### Results for crystals that contain selenium: mean nearest-neighbour distances

This table gives the mean nearest-neighbour distances of 8 crystals that contain selenium. The values are results of calculations with PBE+U in Quantum ESPRESSO 7.5. The mean atomic mass is not a result of the calculations. It follows directly from the formula.

| crystal | structure | mean atomic mass (u) | mean nearest-neighbour distance (Å) |
|---|---|---|---|
| ZnCdSe2 | R3m | 83.93 | 2.539 |
| Pb2TeSe | P-4m2 | 155.24 | 3.033 |
| MgZnCd2Se2S2 | Fmm2 | 67.07 | 2.477 |
| CdSe | zinc blende | 95.69 | 2.685 |
| ZnSe | wurtzite | 72.18 | 2.484 |
| HgSe | zinc blende | 139.78 | 2.714 |
| ZnSe | zinc blende | 72.18 | 2.487 |
| ZnCdSeS | Pmm2 | 72.21 | 2.466 |

On the whole, the mean nearest-neighbour distance is larger where the mean atomic mass is higher. This is a tendency, not a law. Compare ZnCdSeS and ZnSe (wurtzite). The mean atomic mass of ZnCdSeS is higher, at 72.21 u against 72.18 u. Yet its mean nearest-neighbour distance is smaller: 2.466 Å against 2.484 Å. Going down the group in the series ZnSe (zinc blende) 2.487 Å, CdSe 2.685 Å, HgSe 2.714 Å, the mean nearest-neighbour distance rises steadily.